The table lists mean nearest-neighbour distance and density for 18 crystals that contain zinc, all calculated with PET-OMAD-S in UPET. The calculations did not settle whether all of these crystals can be made, and some have never been made.

| crystal | structure | mean nearest-neighbour distance (Å) | density (g/cm³) |
|---|---|---|---|
| Zn3HgSeS3 | P3m1 | 2.364 | 5.56 |
| Mg4Zn2Te3S3 | Cm | 2.466 | 3.75 |
| Zn4CdSeS4 | R3m | 2.355 | 4.63 |
| LiMg2Zn | Heusler | 2.838 | 2.85 |
| TiZnO3 | R3c | 1.888 | 5.26 |
| Zn5TeSe3S | Imm2 | 2.434 | 5.28 |
| LiZnPtSn | F-43m | 2.723 | 10.32 |
| Y3ZnTlP4 | P-43m | 2.616 | 4.20 |
| ZnCdHgTe3 | Imm2 | 2.731 | 6.54 |
| ZnCuS2 | P-4m2 | 2.254 | 4.45 |
| MgZnGe2Te6 | Pm | 2.771 | 5.91 |
| Zn5TeSeS3 | C222 | 2.382 | 4.88 |
| ZnGeN2 | R-3m | 2.077 | 7.28 |
| ZnSe | NiAs type | 2.646 | 6.47 |
| Zn4HgTe2Se3 | R3m | 2.510 | 6.17 |
| Mg2ZnSi3N6 | P31m | 1.784 | 3.64 |
| Zn4Te2SeS | Amm2 | 2.445 | 5.37 |
| ZnO | zinc blende | 1.971 | 5.73 |

Across these crystals, the mean nearest-neighbour distance showed no clear dependence on the density.